# How point defects in crystals that contain hafnium differ in distance to the site's neighbours and gap between filled and empty levels

Calculations with PBEsol in VASP give the distance to the site's neighbours and gap between filled and empty levels of 8 point defects in crystals that contain hafnium, collected in the table below.

```
crystal    crystal structure                                         defect  mean distance to neighbours (Å)  gap between filled and empty levels (eV)
HfWO5                   Pmm2                                          10% N                             2.02                                       0.0
HfSiO4              I4_1/amd                                         25% Re                             1.88                                       0.3
ZrHfO4                    Pc                      F-doped, cell of 24 atoms                             2.19                                       0.0
Zr2HfTiO8               Cmmm                                       12.5% La                             2.32                                       0.0
HfSn2SeS5                  –                                   20% P, sheet                             2.64                                       0.0
HfO2                P4_2/nmc  25% Si, +3% biaxial strain in the (001) plane                             1.70                                       3.8
Hf2SiSnO8              I-4m2                     Ge-doped, cell of 48 atoms                             1.74                                       3.5
ZrHfTi2O8               Imm2                     Pd-doped, cell of 36 atoms                             2.01                                       0.9
```

By and large, the larger the distance to the site's neighbours, the smaller the gap between filled and empty levels. Not every pair fits. With a distance to the site's neighbours of 2.01 Å, Pd-doped ZrHfTi2O8 is ahead of HfSiO4 with 25% Re at 1.88 Å, but its gap between filled and empty levels of 0.9 eV is larger than the 0.3 eV of HfSiO4 with 25% Re.